Below are the calculated minimum optical phonon frequency, volume per atom and maximum zone-centre phonon frequency without LO shift of 12 crystals of space group P4/mmm that contain oxygen. The calculations used PBEsol as implemented in VASP 6.6.1.

| crystal | min. optical phonon at Γ (cm⁻¹) | volume per atom (Å³) | max. phonon at Γ, no LO shift (cm⁻¹) |
|---|---|---|---|
| MgScNO | 249 | 10.49 | 541.2 |
| Zr2CO | 188 | 12.21 | 531.6 |
| NaInO | 92 | 16.61 | 292.0 |
| MgCrO2 | 70 | 10.02 | 678.0 |
| Sr2HfPbO6 | -92 | 14.38 | 763.6 |
| Hf2SnPbO6 | -152 | 13.79 | 782.9 |
| CaZr2PbO6 | -160 | 13.99 | 788.1 |
| ZrHfSn2O6 | -181 | 13.91 | 775.9 |
| NaLiTa2O6 | -203 | 12.24 | 951.5 |
| BaCaPb2O6 | -205 | 15.28 | 685.9 |
| Ba3HfTi2O9 | -257 | 13.25 | 704.1 |
| WMoO6 | -377 | 13.71 | 937.4 |

- Of all the entries, NaInO reaches the largest volume per atom and MgCrO2 the smallest, with 16.61 Å³ and 10.02 Å³ respectively.
- Sorting the crystals by volume per atom does not bring any clear order into their minimum optical phonon frequencies.
- For Zr2CO and NaLiTa2O6, the volume per atom is nearly equal (12.21 Å³ against 12.24 Å³), whereas the minimum optical phonon frequency differs markedly (188 cm⁻¹ against -203 cm⁻¹).

A negative entry in the phonon frequency table marks an imaginary mode. Where such a mode appears, the structure is not stable in this form.